### Density and mean nearest-neighbour distance for a set of crystals of space group R3m

For 10 crystals of space group R3m, the table shows the density and mean nearest-neighbour distance. These were obtained from PET-OMat-S calculations in UPET 0.3.1. The column with the mean atomic mass is not a computed result. It is derived from the formula.

```
crystal     mean atomic mass (u)  density (g/cm³)  mean nearest-neighbour distance (Å)
Sc3HfRu8                    93.5              9.5                                2.730
Zn4SnTeSe4                  82.4              4.5                                2.505
HfGeSnC                     95.5              7.5                                2.326
AlBBiAs                     80.4              5.9                                2.269
WMoN                        97.9             13.4                                2.163
TiCrSiC                     35.0              4.9                                2.159
Ta2Mo2C3                    84.3             11.8                                2.151
GaBP2                       35.6              3.7                                2.081
LaCrFeO4                    44.4              5.2                                2.058
CaTiO3                      27.2              3.8                                1.984
```

As a tendency, the mean nearest-neighbour distance is larger in crystals whose mean atomic mass is higher. This does not hold for every pair. WMoN and Zn4SnTeSe4 go against this tendency. The mean atomic mass of WMoN is higher, 97.9 u against 82.4 u. Yet its mean nearest-neighbour distance is smaller, 2.163 Å against 2.505 Å. At the top of the range in mean nearest-neighbour distance stands Sc3HfRu8, with 2.730 Å. At the bottom stands CaTiO3, with 1.984 Å.